## Table of density of states near the Fermi level and volume per atom for crystals that contain cadmium

Here is what I got for 10 crystals that contain cadmium. The table lists their density of states near the Fermi level and volume per atom, all calculated with PBEsol in Quantum ESPRESSO 7.5.

| crystal | structure | DOS within 0.2 eV of the Fermi level (states/eV per atom) | volume per atom (Å³) |
|---|---|---|---|
| CdSb | rock salt | 0.522 | 25.68 |
| Na2Cd2TeC | Pmm2 | 0.050 | 24.58 |
| Cd2AsCl | P-6m2 | 0.306 | 23.44 |
| Cd2ReC2 | Imm2 | 0.390 | 18.25 |
| ZrCdSeO2 | P4/mmm | 0.228 | 18.11 |
| Li4CdAu2Sn | R3m | 0.242 | 16.53 |
| TiCdPd2 | P4/mmm | 0.828 | 16.11 |
| CdGeN2 | R3m | 0.139 | 13.47 |
| InCdCuO3 | P3m1 | 0.299 | 12.07 |
| Cd2CuO3 | Immm | 0.140 | 11.98 |

The volume per atom ranges from 11.98 Å³ for Cd2CuO3 up to 25.68 Å³ for CdSb. In this set, the density of states near the Fermi level and the volume per atom don't seem to be connected in any obvious way. Averaged over the 3 crystals that contain oxygen, the volume per atom is 14.05 Å³. For the rest it is 19.72 Å³.